# Table of bulk modulus and shear modulus: crystals of space group P3m1

The table below gives the bulk modulus and shear modulus of 20 crystals of space group P3m1. All values were calculated with PBEsol in the unnamed code.

| crystal | bulk modulus (GPa) | shear modulus (GPa) |
|---|---|---|
| YGaInN3 | 182 | 68 |
| Hf2VCN2 | 269 | 179 |
| CuAgIrRu | 220 | 89 |
| Cd4Hg2SeS5 | 59 | 17 |
| ZrTi3Re8 | 275 | 72 |
| Hg6Te3Se2S | 46 | 13 |
| AlGa2In3N6 | 157 | 71 |
| TaNb2CN2 | 327 | 208 |
| Ga3SbAsP | 65 | 39 |
| AlInAsP | 69 | 34 |
| Cd2H2BrClO2 | 41 | 14 |
| CuAuPd2 | 187 | 55 |
| ZnCd3Te2Se2 | 48 | 16 |
| La2HSeSF | 87 | 50 |
| Ga6SbAs5 | 65 | 39 |
| AgRhRu2 | 242 | 105 |
| Zr3HfAl2C2 | 135 | 100 |
| Al2CuAu | 118 | 26 |
| B2PN | 223 | 191 |
| TaGaN2 | 198 | 69 |

The bulk modulus ranges from 41 GPa for Cd2H2BrClO2 to 327 GPa for TaNb2CN2. Crystals with a higher shear modulus mostly have a higher bulk modulus as well. One exception is Zr3HfAl2C2. Its shear modulus is higher than that of TaGaN2 (100 GPa against 69 GPa), and still its bulk modulus, at 135 GPa, is lower than that of TaGaN2, at 198 GPa. Compare ZrTi3Re8 and AlGa2In3N6. Their shear modulus is close (72 GPa against 71 GPa), their bulk modulus is not (275 GPa against 157 GPa).